### Maximum zone-centre phonon frequency without LO shift, density and minimum direct gap in crystals that contain gallium

Using the unnamed code and the r2SCAN method, we computed the maximum zone-centre phonon frequency without LO shift, density and minimum direct gap for 9 crystals that contain gallium, and the table gathers them in one place.

\begin{tabular}{lrrrr}
\hline
crystal & structure & max. phonon at Γ, no LO shift (cm⁻¹) & density (g/cm³) & minimum direct gap (eV) \\
\hline
AlGa3P4 & R3m & 454.56 & 3.68 & 2.17 \\
AlGaSbP & P3m1 & 378.90 & 4.23 & 0.69 \\
AlGaIn2AsP3 & Cm & 423.17 & 4.36 & 1.29 \\
Al2Ga3InAs6 & P31m & 365.68 & 4.84 & 0.90 \\
GaIn4As2P3 & Imm2 & 334.34 & 5.00 & 0.64 \\
AlGa2In2As5 & R3m & 364.78 & 5.11 & 0.36 \\
AlGa2InSb4 & Pmm2 & 324.63 & 5.23 & 0.54 \\
AlGaIn2N4 & R3m & 784.99 & 6.02 & 0.86 \\
GaIn3N4 & P3m1 & 670.04 & 6.71 & 0.28 \\
\hline
\end{tabular}

There is a general tendency in the table for a larger minimum direct gap to go along with a lower density. The tendency does not hold everywhere. Compared with AlGaSbP, Al2Ga3InAs6 has a larger minimum direct gap (0.90 eV against 0.69 eV) but a higher density (4.84 g/cm³ against 4.23 g/cm³). The minimum direct gap ranges from 0.28 eV for GaIn3N4 up to 2.17 eV for AlGa3P4.